We calculate the band gaps of 7 crystals that contain gallium with r2SCAN+D4, running the unnamed code, and collect the results in this table. Before these calculations, we relax all crystal structures with PBE. The calculations do not produce the mean atomic mass. We compute it from the formula.

| crystal | structure | mean atomic mass (u) | band gap (eV) |
|---|---|---|---|
| Ga3InO6 | R3 | 42.00 | 2.51 |
| GaInO3 | R3c | 46.51 | 2.09 |
| GaIn3O6 | R3 | 51.02 | 1.75 |
| GaIn2N3 | Cm | 56.90 | 0.36 |
| GaInAs2 | P3m1 | 83.60 | 0.00 |
| GaIn2Sb2As | Cm | 102.97 | 0.00 |
| Ga5In3Sb8 | Pm | 104.20 | 0.00 |

The band gap and the mean atomic mass tend to move in opposite directions: a larger band gap usually comes with a lower mean atomic mass. For the 3 crystals that contain oxygen, the band gap averages 2.12 eV, compared with 0.09 eV for the rest.